Listed below are 9 crystals that contain aluminium together with their band gaps. These values were obtained from calculations with PBE+D4 performed in CP2K 2026.2. The atomic positions and cell shapes were taken from an earlier relaxation with PBE. The mean atomic mass given in the table was not a result of the calculations but followed directly from the chemical formula.

\begin{tabular}{lrr}
\hline
crystal & band gap (eV) & mean atomic mass (u) \\
\hline
AlGa2As3 (P3m1) & 0.474 & 65 \\
Al2CS (R-3m) & 0.000 & 25 \\
AlInO3 (R32) & 2.276 & 38 \\
AlAs (wurtzite) & 1.681 & 51 \\
AlAs (zinc blende) & 1.533 & 51 \\
AlGa3SbAs3 (P3m1) & 0.000 & 73 \\
AlGa6InSb8 (F-43m) & 0.000 & 96 \\
AlHO2 (Pnma) & 5.569 & 15 \\
Al3Ga3SbAs5 (P3m1) & 0.000 & 66 \\
\hline
\end{tabular}

In most cases, a larger band gap was accompanied by a lower mean atomic mass. An exception to this tendency was AlGa2As3: its band gap was larger than that of Al2CS (0.474 eV against 0.000 eV), yet its mean atomic mass was higher (65 u against 25 u).